We calculated the net spin moment per atom and mean nearest-neighbour distance of 18 crystals that contain sulfur with LDA in CP2K 2026.2. The table gives the values. No calculation was needed for the mean atomic mass, which followed from the formula.

```
crystal       structure  net moment per atom (μB)  mean nearest-neighbour distance (Å)  mean atomic mass (u)
MnHgS2              R3m                      1.24                                2.388                 79.91
TiMoTe2S2         P-6m2                      0.00                                2.578                 77.19
FeCoSb2PS            Pm                      0.12                                2.310                 70.22
Cr4S3I4O           Pmm2                      1.00                                2.378                 68.98
Co3Sn2S2           R-3m                      0.14                                2.266                 68.33
CrGaS2Br2          Pmm2                      0.50                                2.414                 57.61
Cr4S3Br4O          Pmm2                      1.00                                2.306                 53.31
VSnS4              C2/m                      0.08                                2.376                 49.65
VSnS4             P-3m1                      0.17                                2.443                 49.65
MnCoS      half-Heusler                      1.33                                2.292                 48.64
MgMnSeS            Pmm2                      1.25                                2.423                 47.57
Mn2S3              R-3c                      0.80                                2.224                 41.21
K4CrCuS4           I222                      0.30                                2.607                 40.02
MnS2              Fd-3m                      0.93                                2.285                 39.69
MgMn3S4           P-4m2                      0.00                                2.321                 39.67
NiPS3              C2/m                      0.00                                2.098                 37.17
Na2Mn2CS           P4mm                      0.33                                2.301                 33.32
Ni3SO6               R3                      0.60                                1.777                 30.41
```

The mean atomic mass did not follow the net spin moment per atom in any clear way across these crystals. Averaged over the 3 crystals that contain tin, the net spin moment per atom was 0.13 μB. For the other crystals, the mean was 0.63 μB. MnHgS2 and MgMnSeS had nearly the same net spin moment per atom (1.24 μB and 1.25 μB) but a clearly different mean atomic mass: 79.91 u against 47.57 u.